The table lists the bulk modulus, minimum direct gap and longitudinal speed of sound of 9 crystals of three elements. All values were calculated with PBE in the unnamed plane-wave code.

```
crystal   structure  bulk modulus (GPa)  minimum direct gap (eV)  longitudinal speed of sound (km/s)
MgSiO3          R-3                 188                     5.93                                9.67
YAlO3           R32                 171                     4.25                                7.59
ScGaO3         R-3c                 143                     3.13                                7.19
Al3BiO6          R3                 172                     2.82                                6.80
MgGa2O4        Imma                 170                     2.46                                7.50
KBiO2          R-3m                  67                     1.72                                4.24
OsSbP        Pmn2_1                 159                     0.96                                5.42
AlInAs2       P-4m2                  57                     0.48                                4.65
AlGa5As6         R3                  62                     0.39                                4.88
```

The minimum direct gap is largest for MgSiO3 (5.93 eV) and smallest for AlGa5As6 (0.39 eV). Crystals with a larger minimum direct gap mostly have a higher longitudinal speed of sound. One exception is KBiO2. It has a larger minimum direct gap than AlGa5As6 (1.72 eV against 0.39 eV), but a lower longitudinal speed of sound (4.24 km/s against 4.88 km/s). The 6 crystals that contain oxygen have a mean minimum direct gap of 3.38 eV. The others have a mean of 0.61 eV.